Table of volume per atom, effective hole mass and density for crystals of three elements

The following table holds the volume per atom, effective hole mass and density of 8 crystals of three elements. The values come from calculations in GPAW with PBEsol.

```
crystal	volume per atom (Å³)	hole mass (mₑ)	density (g/cm³)
Na2SO4 (Cmcm)	12.5	3.40	2.69
ZnPtF6 (R-3)	12.3	3.21	6.30
YCuS2 (R-3m)	24.8	0.56	3.63
BiSbSe3 (C2)	26.9	0.48	7.00
B2SbAs (Cm)	15.6	0.30	5.81
In2AuCl3 (P-3m1)	26.2	0.54	5.64
ScGaN2 (R-3m)	10.3	0.63	5.73
KZnSb (P6_3mc)	34.1	0.11	3.67
```

Of all entries, Na2SO4 has the largest effective hole mass (3.40 mₑ) and KZnSb the smallest effective hole mass (0.11 mₑ). Crystals with a larger effective hole mass tend to have a smaller volume per atom. The tendency does not hold for Na2SO4 compared with ScGaN2. Although the effective hole mass of Na2SO4 is larger, at 3.40 mₑ against 0.63 mₑ, its volume per atom of 12.5 Å³ is larger than the 10.3 Å³ of ScGaN2. Splitting the table gives 3 crystals that contain antimony, with a mean effective hole mass of 0.30 mₑ. The other crystals average 1.67 mₑ.